The table lists the density and volume per atom of 11 crystals with the bcc structure, calculated with BLYP in the unnamed plane-wave code.

| crystal | density (g/cm³) | volume per atom (Å³) |
|---|---|---|
| Ti | 4.5 | 17.7 |
| Li | 0.6 | 20.0 |
| Mn | 8.1 | 11.2 |
| K | 0.8 | 78.5 |
| Mg | 1.7 | 23.3 |
| Sc | 3.0 | 25.2 |
| Rh | 11.2 | 15.3 |
| Fe | 7.9 | 11.8 |
| Nb | 8.2 | 18.9 |
| Rb | 1.4 | 99.2 |
| Al | 2.5 | 18.2 |

The density ranges from 0.6 g/cm³ for Li to 11.2 g/cm³ for Rh. The volume per atom and the density tend to change in opposite directions: crystals with a larger volume per atom mostly have a lower density.

One exception is Sc. Its volume per atom is larger than that of Li (25.2 Å³ against 20.0 Å³), but its density, 3.0 g/cm³, is higher than that of Li, 0.6 g/cm³. Density is mean atomic mass over volume per atom. For Sc the volume per atom is larger than for Li, but its mean atomic mass, 44.96 u against 6.94 u, is larger by a greater factor, so Sc is the denser crystal. Rh and Mn also deviate from the trend: Rh has the larger volume per atom (15.3 Å³ against 11.2 Å³), but its density is higher (11.2 g/cm³ against 8.1 g/cm³). The higher density of Rh compared with Mn follows from its heavier atoms: the mean atomic mass is 102.91 u for Rh and 54.94 u for Mn. This outweighs the larger volume per atom of Rh.

BLYP usually gives volumes slightly larger than measured, and so densities slightly too low.